**Electron affinity, minimum direct gap and ionisation energy across sheets that contain lead**

Table below has 9 sheets that contain lead. Columns: electron affinity, minimum direct gap and ionisation energy. All values calculated with PBE0@PBE in GPAW 26.7.0. Before these runs, all structures were relaxed with rev-vdW-DF2.

\begin{tabular}{lrrrr}
\hline
crystal & form & electron affinity (eV) & minimum direct gap (eV) & ionisation energy (eV) \\
\hline
Pb2TeSe & single layer & 3.10 & 1.89 & 4.9 \\
PbO & 5 layers & 2.21 & 3.59 & 5.2 \\
SnPbBr4 & 2 layers & 3.66 & 3.96 & 7.4 \\
PbBr2 & single layer & 3.60 & 4.79 & 8.0 \\
MgPbO2 & 2 layers & 1.92 & 3.29 & 5.2 \\
PbHClO & 2 layers & 2.42 & 4.56 & 7.0 \\
PbSe & 4 layers & 3.14 & 1.98 & 5.1 \\
SnPbO2 & single layer & 1.60 & 4.23 & 5.7 \\
PbSeO3 & 2 layers & 1.98 & 5.16 & 7.1 \\
\hline
\end{tabular}

The minimum direct gap of PbSeO3 is the largest here, 5.16 eV. That of Pb2TeSe is the smallest, 1.89 eV. Most crystals here follow one pattern. The higher the ionisation energy, the larger the minimum direct gap. A few break it. One case that does not fit: SnPbBr4 against PbHClO. The ionisation energy of SnPbBr4 is higher (7.4 eV against 7.0 eV). Its minimum direct gap is smaller (3.96 eV against 4.56 eV). Average minimum direct gap: 3.01 eV over the 3 crystals that contain selenium, 4.07 eV over all others.